Calculated density, mean nearest-neighbour distance and density of states near the Fermi level of crystals that contain indium

Calculated values of density, mean nearest-neighbour distance and density of states near the Fermi level for 15 crystals that contain indium are collected in the table. The calculations used PBE in VASP. The column of mean atomic mass follows from the formula alone.

| crystal | mean atomic mass (u) | density (g/cm³) | mean nearest-neighbour distance (Å) | DOS within 0.2 eV of the Fermi level (states/eV per atom) |
|---|---|---|---|---|
| In2Cu3Rh3 (R-3m) | 91.1 | 10.0 | 2.658 | 0.721 |
| In2Cu3Ag3 (Pmm2) | 93.0 | 9.2 | 2.789 | 0.337 |
| InNi2Sn (Heusler) | 87.7 | 9.1 | 2.746 | 0.336 |
| InNiCu (P6_3/mmc) | 79.0 | 8.9 | 2.573 | 0.483 |
| InAg (P4/mmm) | 111.3 | 8.7 | 3.090 | 0.361 |
| AlInBi2 (R-3m) | 139.9 | 7.9 | 3.021 | 0.615 |
| In2AgSn (P4/mmm) | 114.1 | 7.8 | 3.121 | 0.441 |
| In4Ni (Ccce) | 103.6 | 7.3 | 2.705 | 0.500 |
| GaInSbN3 (I4mm) | 58.1 | 7.1 | 2.163 | 0.233 |
| In3As2N (Immm) | 84.7 | 7.0 | 2.572 | 0.263 |
| GaIn2 (P-62m) | 99.8 | 6.7 | 3.131 | 0.500 |
| In5As2N3 (I-4m2) | 76.6 | 6.1 | 2.321 | 0.157 |
| InP (NiAs type) | 72.9 | 5.6 | 2.787 | 0.384 |
| In4As3N (R3m) | 87.3 | 5.6 | 2.491 | 0.110 |
| V2GaIn2Sb5 (Imm2) | 101.0 | 5.2 | 2.717 | 0.375 |

On the whole, the crystals with a larger mean nearest-neighbour distance are also those with a higher mean atomic mass, with some exceptions. Against the trend, the mean atomic mass of InP (72.9 u) is lower than that of In2Cu3Rh3 (91.1 u), even though the mean nearest-neighbour distance of InP is larger, 2.787 Å against 2.658 Å. In2Cu3Ag3 and In4Ni also go against the tendency. The mean nearest-neighbour distance of In2Cu3Ag3 is larger, 2.789 Å compared with 2.705 Å, but the mean atomic mass of In2Cu3Ag3 is lower, 93.0 u compared with 103.6 u. The mean nearest-neighbour distance is largest for GaIn2 (3.131 Å) and smallest for GaInSbN3 (2.163 Å).

Densities from PBE are usually slightly too low, because the volumes it gives are usually slightly larger than measured.